These 7 point defects in crystals that contain molybdenum are listed with their defect formation energy and density of states near the Fermi level, which we calculated with PBEsol in VASP 6.6.1.

```
crystal,crystal structure,defect,defect formation energy (eV),DOS within 0.4 eV of the Fermi level (states/eV per atom)
Mo3Ge,Pm-3n,"Mo vacancy, cell of 31 atoms",1.71,0.530
Nb2Mo2CN3,P3m1,"Mo vacancy (next to 6 N), cell of 31 atoms",3.42,0.363
WMo3,P4/mmm,"W-on-Mo antisite (next to 8 Mo), cell of 32 atoms",0.00,0.622
Nb2MoN3,P-6m2,"Nb-on-Mo antisite, cell of 24 atoms",-2.10,0.241
GaMo2C,P6_3/mmc,"N interstitial, cell of 33 atoms",0.07,0.531
Ta2WMoC4,Amm2,"Ta vacancy (site 1 of 2), cell of 23 atoms",5.16,0.426
WMo,CsCl type,"Mo vacancy, cell of 31 atoms",3.37,0.518
```

The W-on-Mo antisite in WMo3 has the highest density of states near the Fermi level in the table, 0.622 states/eV per atom, while the Nb-on-Mo antisite in Nb2MoN3 has the lowest, 0.241 states/eV per atom. Plot defect formation energy against density of states near the Fermi level for this set and you get a scatter without an obvious trend.